Effective hole mass and effective electron mass of crystals of two elements

The table below gives the calculated effective hole mass and effective electron mass of 10 crystals of two elements, obtained with mBJ in VASP. Relaxation of the structures had been done with HSE06 ahead of these runs. The mean atomic mass follows from the formula alone and needs no calculation.

| crystal | mean atomic mass (u) | hole mass (mₑ) | electron mass (mₑ) |
|---|---|---|---|
| SiC (zinc blende) | 20 | 0.51 | 0.32 |
| CaF2 (fluorite) | 26 | 2.33 | 3.34 |
| ZrO2 (Pca2_1) | 41 | 2.13 | 1.42 |
| Ta2O5 (C2/m) | 63 | 1.67 | 0.90 |
| BeTe (zinc blende) | 68 | 0.33 | 0.40 |
| HfO2 (Pca2_1) | 70 | 2.12 | 2.40 |
| GeTe (R3m) | 100 | 0.18 | 0.18 |
| GeTe2 (P4_12_12) | 109 | 0.62 | 0.71 |
| PbSe (rock salt) | 143 | 0.16 | 0.19 |
| PbTe (rock salt) | 167 | 0.13 | 0.17 |

The largest effective electron mass belongs to CaF2 (3.34 mₑ), the smallest effective electron mass to PbTe (0.17 mₑ). On the whole, the effective hole mass is larger where the effective electron mass is larger. Not every pair fits. BeTe has an effective electron mass of 0.40 mₑ and SiC one of 0.32 mₑ, yet the effective hole mass of BeTe (0.33 mₑ) is smaller than that of SiC (0.51 mₑ).